### Crystals of two elements, calculated formation energy and mean nearest-neighbour distance

Below are formation energy and mean nearest-neighbour distance for 11 crystals of two elements. These are calculated values, obtained with PET-OMat-S in UPET.

| crystal | formation energy (eV/atom) | mean nearest-neighbour distance (Å) |
|---|---|---|
| ThP (CsCl type) | -1.176 | 3.076 |
| ScSb (P6_3/mmc) | -0.730 | 2.899 |
| Hf3Ni4 (R-3) | -0.502 | 2.547 |
| GaSb (zinc blende) | -0.141 | 2.691 |
| TaZn3 (Cu3Au type) | -0.071 | 2.777 |
| NiCu6 (C2/m) | 0.001 | 2.521 |
| Cu2Sb (P4/nmm) | 0.006 | 2.609 |
| Cu2Rh (I4/mmm) | 0.068 | 2.566 |
| MnCo2 (P-3m1) | 0.072 | 2.423 |
| RuMo (P-3m1) | 0.133 | 2.681 |
| FeSi (zinc blende) | 0.710 | 2.235 |

- For FeSi the formation energy is 0.710 eV/atom, the highest value here. For ThP it is -1.176 eV/atom, the lowest value.
- Crystals with a higher formation energy mostly have a smaller mean nearest-neighbour distance.
- RuMo and NiCu6 go against this tendency. RuMo has the higher formation energy of the two (0.133 eV/atom against 0.001 eV/atom). Yet its mean nearest-neighbour distance is larger: 2.681 Å against 2.521 Å.